Results for crystals that contain indium: minimum optical phonon frequency, formation energy and maximum zone-centre phonon frequency without LO shift

The minimum optical phonon frequency, formation energy and maximum zone-centre phonon frequency without LO shift of 9 crystals that contain indium were computed in SIESTA at the AM05 level and are listed here.

\begin{tabular}{lrrrr}
\hline
crystal & structure & min. optical phonon at Γ (cm⁻¹) & formation energy (eV/atom) & max. phonon at Γ, no LO shift (cm⁻¹) \\
\hline
Sc2GaInSe6 & P-3m1 & 30.3 & -0.935 & 319 \\
In4AsP3 & P-4m2 & 51.3 & -0.214 & 323 \\
Ca3In2 & P4/mbm & 60.9 & -0.420 & 190 \\
AlIn2SbN2 & Imm2 & 64.6 & -0.061 & 669 \\
CuInS2 & I-42d & 73.0 & -0.456 & 320 \\
InPd5 & P-62m & 86.3 & -0.315 & 213 \\
In2Ag & antifluorite & 111.8 & 0.013 & 138 \\
In2Au & antifluorite & 121.5 & -0.188 & 132 \\
In2Cu & antifluorite & 127.1 & 0.036 & 169 \\
\hline
\end{tabular}

Crystals with a higher formation energy mostly have a higher minimum optical phonon frequency as well. Compare In4AsP3 with CuInS2: the formation energy is -0.214 eV/atom against -0.456 eV/atom, while the minimum optical phonon frequency is 51.3 cm⁻¹ against 73.0 cm⁻¹, so In4AsP3 has the lower minimum optical phonon frequency despite the higher formation energy.